## Effective electron mass, density and band gap for crystals that contain nitrogen

Calculations with rev-vdW-DF2 in VASP supplied the effective electron mass, density and band gap shown here for 11 crystals that contain nitrogen. Unlike the other columns, the mean atomic mass comes directly from the formula, not from calculation.

```
crystal    structure  electron mass (mₑ)  density (g/cm³)  band gap (eV)  mean atomic mass (u)
ScB5N6         P-62m               0.655              2.7           2.35                    15
InBN2           Pmmn               0.235              5.6           0.56                    38
AlBN2          P-3m1               0.830              2.2           1.99                    16
ZnPbNCl         P3m1               0.339              5.8           1.35                    81
AlN         wurtzite               0.303              3.2           4.19                    20
AuC2N3          Cmcm               0.269              5.2           2.12                    44
GaBAsN          Amm2               0.304              4.2           1.47                    42
AlGa4InN6       P3m1               0.159              5.8           0.86                    42
Al3InB2N6         Cm               0.447              3.5           1.00                    25
AlB3N4            Pm               0.668              3.1           2.74                    14
B3PN2           Cmcm               0.484              2.3           0.62                    15
```

Among all entries, AlBN2 shows the largest effective electron mass (0.830 mₑ) and AlGa4InN6 the smallest (0.159 mₑ). Crystals with a larger effective electron mass mostly have a lower density, though there are exceptions.

For ZnPbNCl (effective electron mass 0.339 mₑ, density 5.8 g/cm³) and AuC2N3 (effective electron mass 0.269 mₑ, density 5.2 g/cm³), the tendency fails: the larger effective electron mass belongs to ZnPbNCl, yet its density is higher. AlB3N4 is another exception: its effective electron mass is larger than that of B3PN2 (0.668 mₑ vs. 0.484 mₑ), yet its density is higher (3.1 g/cm³ vs. 2.3 g/cm³).